Minimum optical phonon frequency and Poisson's ratio of crystals that contain hafnium

The table below lists the minimum optical phonon frequency and Poisson's ratio of 9 crystals that contain hafnium, calculated with SevenNet-0 in SevenNet. The mean atomic mass is not a result of the calculations. It follows directly from the chemical formula.

```
crystal     structure  min. optical phonon at Γ (cm⁻¹)  mean atomic mass (u)  Poisson's ratio
HfSi3Ge2N8         C2                             98.4                  37.1             0.29
Ba3Sc2HfO9      P-3m1                             80.2                  55.0             0.28
HfTiN2           Pmmn                             91.5                  63.6             0.33
BaHf2SnO6      P4/mmm                           -154.3                  70.9             0.29
Hf6AlC7          R-3m                             53.1                  84.4             0.26
Hf2Ta3C5         C2/m                             76.6                  96.0             0.31
HfWSi2         Pmc2_1                             75.5                 104.6             0.38
Zr5HfAgAu2       Fmm2                             42.5                 126.3             0.41
Hf2Co          I4/mcm                             51.3                 138.6             0.46
```

Reading down the minimum optical phonon frequency column, the highest value is that of HfSi3Ge2N8, 98.4 cm⁻¹, and the lowest value is that of BaHf2SnO6, -154.3 cm⁻¹. In general, the higher the minimum optical phonon frequency, the lower the mean atomic mass, although the trend is not strict. The trend does not hold for every pair. HfWSi2 has the higher minimum optical phonon frequency (75.5 cm⁻¹ against -154.3 cm⁻¹), yet its mean atomic mass is higher than that of BaHf2SnO6 (104.6 u against 70.9 u). In the table, a negative phonon frequency denotes an imaginary frequency. Its presence shows that the structure is not stable in this form.